**Density of states near the Fermi level and volume per atom of crystals of two elements**

The table lists density of states near the Fermi level and volume per atom for 10 crystals of two elements, calculated with revTPSS in VASP. The mean atomic mass is derived from the composition alone, not from the calculations.

```
crystal,structure,DOS within 0.2 eV of the Fermi level (states/eV per atom),volume per atom (Å³),mean atomic mass (u)
Mo3Sb2,R-3m,0.75,19.105,106.27
AgW,Pmma,0.69,15.858,145.86
MoSb,NiAs type,0.63,20.915,108.86
Al5W3,P4/mmm,0.57,14.976,85.80
CrB,I4_1/amd,0.51,8.149,31.40
YGa2,P6/mmm,0.41,20.261,76.12
MoB,I4_1/amd,0.33,10.248,53.38
WB,I4_1/amd,0.30,10.212,97.33
AlAs,NiAs type,0.19,18.020,50.95
YB6,Pm-3m,0.12,9.721,21.97
```

Where the mean atomic mass is higher, the density of states near the Fermi level is usually higher too. Compare WB with CrB: mean atomic mass 97.33 u and 31.40 u, density of states near the Fermi level 0.30 states/eV per atom and 0.51 states/eV per atom. Here the higher mean atomic mass comes with the lower density of states near the Fermi level. The density of states near the Fermi level ranges from 0.12 states/eV per atom for YB6 to 0.75 states/eV per atom for Mo3Sb2.